Calculated values of Poisson's ratio and band gap: crystals with the cubic perovskite structure that contain oxygen

Listed here are 10 crystals with the cubic perovskite structure that contain oxygen together with their Poisson's ratio and band gap, as calculated in Quantum ESPRESSO at the PBEsol level.

| crystal | Poisson's ratio | band gap (eV) |
|---|---|---|
| KBiO3 | 0.20 | 0.0 |
| BaFeO3 | 0.25 | 0.0 |
| SrMoO3 | 0.32 | 0.0 |
| GaBiO3 | 0.28 | 1.3 |
| LiNbO3 | 0.28 | 1.7 |
| ZrSnO3 | 0.30 | 1.7 |
| BaTiO3 | 0.23 | 1.8 |
| CaTiO3 | 0.25 | 1.9 |
| SrZrO3 | 0.26 | 3.3 |
| LaGaO3 | 0.26 | 3.3 |

The Poisson's ratio and the band gap do not appear to be related in any consistent way here. Of the crystals listed, SrMoO3 has the highest Poisson's ratio (0.32) and KBiO3 the lowest (0.20).